For this report, the density of states near the Fermi level, change in volume per atom and distance to the site's neighbours of 10 point defects in crystals that contain titanium were calculated with r2SCAN+D3(BJ) using VASP 6.6.1, and the results are collected in the following table.

```
crystal,crystal structure,defect,DOS within 0.4 eV of the Fermi level (states/eV per atom),change in volume (%),mean distance to neighbours (Å)
ZrHf2TiSe8,P-3m1,12.5% Bi,0.24,1.969,3.1479
HfTiTe2Se2,P3m1,"Sn-doped, cell of 24 atoms",0.24,3.496,2.8119
ZrTiTeSe3,Pm,"Sn-doped, cell of 24 atoms",0.25,2.793,2.7592
TiSn2Se3S3,P3m1,12.5% Bi,0.14,1.087,2.7394
TiCl3,R-3,25% Sn,0.28,12.401,2.7232
TiSe2,CdI2 type,25% Hf,0.24,4.065,2.6284
HfTi4Se5S5,P3m1,20% As,0.28,-0.657,2.5945
TiMoSe4,P-6m2,25% Nb,0.33,0.120,2.5653
TiSnTe2S2,P3m1,"P-doped, cell of 24 atoms",0.33,-0.315,2.5478
TiPtTe2Se2,Pm,"S-doped, cell of 24 atoms",0.26,-0.749,2.4244
```

Crystals with a higher density of states near the Fermi level tend to have a smaller distance to the site's neighbours, although this is a general tendency and not a strict rule. An example that breaks the trend is ZrHf2TiSe8 with 12.5% Bi, whose density of states near the Fermi level of 0.24 states/eV per atom is higher than the 0.14 states/eV per atom of TiSn2Se3S3 with 12.5% Bi, but whose distance to the site's neighbours of 3.1479 Å is larger than the 2.7394 Å of TiSn2Se3S3 with 12.5% Bi. Likewise, when Sn-doped ZrTiTeSe3 is compared with TiSe2 with 25% Hf, the density of states near the Fermi level is higher for Sn-doped ZrTiTeSe3 (0.25 states/eV per atom rather than 0.24 states/eV per atom), and yet its distance to the site's neighbours is larger (2.7592 Å rather than 2.6284 Å).